## Calculated ionisation energy, electron affinity and band gap for films with (100) faces

Below are the ionisation energy, electron affinity and band gap of 12 films with (100) faces. Every value was computed with PBE using CP2K 2026.2. The geometries used here come from an earlier relaxation with PBEsol.

| crystal | crystal structure | film | ionisation energy (eV) | electron affinity (eV) | band gap (eV) |
|---|---|---|---|---|---|
| ZrHfO4(100) | I-4m2 | 4.0 Å | 7.55 | 2.96 | 4.590 |
| BaCO3(100) | C2/m | 10.1 Å | 5.24 | 1.34 | 3.908 |
| CaLi2GeO4(100) | I-42m | 7.7 Å | 7.00 | 3.56 | 3.440 |
| Li2ScInO4(100) | I-4m2 | 4.2 Å | 5.40 | 2.91 | 2.492 |
| LiInO2(100) | I4_1/amd | 8.7 Å | 5.58 | 3.64 | 1.935 |
| AlGa4As5(100) | Imm2 | 4.0 Å | 5.25 | 3.62 | 1.624 |
| Zr2SO3(100) | – | 10 Å, S at the surface | 6.63 | 5.26 | 1.370 |
| GaIn2P3(100) | Imm2 | 8.1 Å | 5.33 | 3.99 | 1.337 |
| Ga5SbAs4(100) | Imm2 | 8.1 Å | 4.82 | 3.89 | 0.931 |
| Ga5SbAs2P2(100) | I-4m2 | 4.0 Å | 4.61 | 3.83 | 0.784 |
| Al2Ga3Sb4P(100) | Imm2 | 8.5 Å | 4.58 | 4.18 | 0.403 |
| Sc2AlIn2N5(100) | – | 9 Å, Al at the surface | 4.55 | 4.32 | 0.232 |

Zr2SO3(100) has the largest electron affinity in the table, at 5.26 eV, while BaCO3(100) has the smallest electron affinity, at 1.34 eV. The band gap and the electron affinity run roughly against each other in this table, in that a larger band gap usually comes with a smaller electron affinity. One exception is Zr2SO3(100) against Ga5SbAs2P2(100): Zr2SO3(100) has the larger band gap (1.370 eV against 0.784 eV), yet its electron affinity is larger, at 5.26 eV compared with 3.83 eV.